**Volume per atom and Young's modulus computed for a set of crystals that contain aluminium**

This table records the volume per atom and Young's modulus obtained for 8 crystals that contain aluminium. All values were calculated with PET-OMat-S in UPET.

```
crystal         structure  volume per atom (Å³)  Young's modulus (GPa)
AlGa2InSb4             Cm                31.617                   61.0
Sc2Al6Ga3InP12         P1                22.215                   82.1
TaAl10Cu              R-3                16.117                   86.2
Al2In5N7               C2                14.300                  177.2
AlGaFeF9             P3m1                13.624                  137.4
AlCoCuPt             P4mm                12.931                  152.5
Al2In3BN6            P31m                12.306                  203.7
AlB4P4N               R3m                11.711                  314.5
```

AlB4P4N had the highest Young's modulus in the table (314.5 GPa), and AlGa2InSb4 had the lowest Young's modulus (61.0 GPa). A larger volume per atom generally went together with a lower Young's modulus. Against this tendency, the Young's modulus of Al2In5N7 (177.2 GPa) was higher than that of AlGaFeF9 (137.4 GPa), even though its volume per atom was larger (14.300 Å³ against 13.624 Å³). Averaged over the 3 crystals that contain nitrogen, the Young's modulus was 231.8 GPa. For the remaining crystals the mean was 103.8 GPa.